Density of states near the Fermi level and volume per atom of crystals with the rock-salt structure

To get a feel for how such data can be read, we start from a table of 9 crystals with the rock-salt structure. Their density of states near the Fermi level and volume per atom were calculated with HSE06 in VASP. The mean atomic mass in the table is not a result of the calculations. It follows directly from the chemical formula.

| crystal | DOS within 0.2 eV of the Fermi level (states/eV per atom) | volume per atom (Å³) | mean atomic mass (u) |
|---|---|---|---|
| HgTe | 0.5 | 28.00 | 164.1 |
| YTe | 0.5 | 28.80 | 108.3 |
| ScSe | 0.5 | 20.10 | 62.0 |
| InTe | 0.4 | 29.88 | 121.2 |
| ZnTe | 0.4 | 23.58 | 96.5 |
| CdTe | 0.3 | 28.01 | 120.0 |
| YSb | 0.1 | 29.61 | 105.3 |
| ScP | 0.1 | 18.72 | 38.0 |
| YP | 0.1 | 22.69 | 59.9 |

The volume per atom and the mean atomic mass generally go up together here: where the volume per atom is larger, the mean atomic mass is usually higher too. An exception can be found in YSb and HgTe. With 29.61 Å³, YSb has a larger volume per atom than HgTe with 28.00 Å³, yet its mean atomic mass (105.3 u) is lower than the mean atomic mass of HgTe (164.1 u). If we sort the table by volume per atom, InTe comes out on top with 29.88 Å³, and ScP sits at the bottom with 18.72 Å³. It can also help to split the table into groups. The 5 crystals that contain tellurium have a mean volume per atom of 27.65 Å³, while the rest have a mean of 22.78 Å³. Going down a group of the periodic table does not give a steady trend in the volume per atom here, as the series ZnTe 23.58 Å³, CdTe 28.01 Å³, HgTe 28.00 Å³ shows.